The table lists the maximum zone-centre phonon frequency without LO shift and formation energy of 19 crystals that contain silicon, calculated with SevenNet-l3i5 in SevenNet 0.13.0.

```
crystal,structure,"max. phonon at Γ, no LO shift (cm⁻¹)",formation energy (eV/atom)
CoPdSi2Ge2,R-3m,268.97,-0.282
Fe3Si,Fm-3m,321.86,-0.387
Pt4Si3Ge,R3m,328.61,-0.492
HfTaSi,Fmmm,353.68,-0.629
PdRu3Si2Ge2,Pm,368.45,-0.459
Ni3IrSi3Ge,Pm,374.94,-0.496
Ti4PtSi3,Pm,382.11,-0.818
HfSi5Ge6,Cm,396.59,0.108
Ru2SiGe,P2_1,407.65,-0.460
W2Si3Ge,Amm2,459.73,-0.246
W3Si5Ge,Cm,465.58,-0.282
ZrMo2Si2,I4/mmm,496.23,-0.563
Si6SnC,P-42m,559.52,0.199
TiSiC2,R3m,733.03,-0.109
SiGeSn2O8,C2/m,772.51,-1.791
ZrSi2Ge2C,Imm2,800.43,-0.016
Zr2SiGeO8,Cmm2,805.66,-2.577
Si2Ge2PbC,Imm2,865.95,0.303
SiO2,P4_12_12,1172.67,-2.799
```

No consistent trend links the maximum zone-centre phonon frequency without LO shift to the formation energy across these crystals. Across the table, SiO2 is at the top end of the maximum zone-centre phonon frequency without LO shift range with 1172.67 cm⁻¹, and CoPdSi2Ge2 is at the bottom end with 268.97 cm⁻¹. A mean maximum zone-centre phonon frequency without LO shift of 916.95 cm⁻¹ is found for the 3 crystals that contain oxygen. The other crystals average 473.96 cm⁻¹. A close match in maximum zone-centre phonon frequency without LO shift (800.43 cm⁻¹ for ZrSi2Ge2C, 805.66 cm⁻¹ for Zr2SiGeO8) does not carry over to formation energy, which is -0.016 eV/atom for ZrSi2Ge2C and -2.577 eV/atom for Zr2SiGeO8.